## Crystals that contain potassium: calculated elastic constant C11 and band gap

For 11 crystals that contain potassium, the elastic constant C11 and band gap were calculated with PBEsol. The program used was VASP. The table below shows the results.

```
crystal	C11 (GPa)	band gap (eV)
K3Sb (Fm-3m)	17.6	0.8
K2AgI3 (P-3m1)	22.7	2.4
KNaTe (P4/nmm)	33.2	2.0
KZnSb (P4/nmm)	51.1	0.0
KLiMnS2 (I-4m2)	71.5	0.3
KMnCuS2 (I-4m2)	92.9	0.2
KYF4 (R-3m)	110.3	7.2
KCdF3 (cubic perovskite)	123.2	2.9
KAgMo2C2 (P-6m2)	187.3	0.0
KYSn2O6 (P4/mmm)	301.6	1.5
KB6 (Pm-3m)	335.1	0.0
```

Knowing the elastic constant C11 of a crystal in this table does not tell us much about its band gap.

Keep in mind that a calculated crystal is not necessarily one that can be made. Some of the crystals here exist only on paper.